The following table gives calculated electron affinity and minimum direct gap for 7 films that contain zinc. The calculations used WC and were carried out in GPAW. Keep in mind that the geometries come from an earlier relaxation with PBE.

| crystal | crystal structure | film | electron affinity (eV) | minimum direct gap (eV) |
|---|---|---|---|---|
| Zn2SeS(11-20) | R3m | 4.0 Å | 3.21 | 2.8 |
| ZnS(11-20) | wurtzite | 5.8 Å | 3.61 | 2.7 |
| MgZnO2(11-20) | R3m | 6.5 Å | 3.69 | 2.1 |
| MgZn2CdTe4(010) | Cm | 11.2 Å | 3.76 | 1.6 |
| ZnTe(110) | zinc blende | 13.1 Å | 3.70 | 1.5 |
| ZnSe2(110) | Pa-3 | 6.7 Å | 4.35 | 0.7 |
| ZnBi2O6(001) | P4_2/mnm | 5.0 Å | 6.07 | 0.6 |

The table shows an inverse tendency between minimum direct gap and electron affinity. A larger minimum direct gap mostly comes with a smaller electron affinity. When MgZn2CdTe4(010) and ZnTe(110) are compared, the tendency is reversed: MgZn2CdTe4(010) has the larger minimum direct gap, 1.6 eV against 1.5 eV, yet its electron affinity is larger, 3.76 eV against 3.70 eV. Of the crystals listed, Zn2SeS(11-20) has the largest minimum direct gap (2.8 eV) and ZnBi2O6(001) has the smallest minimum direct gap (0.6 eV).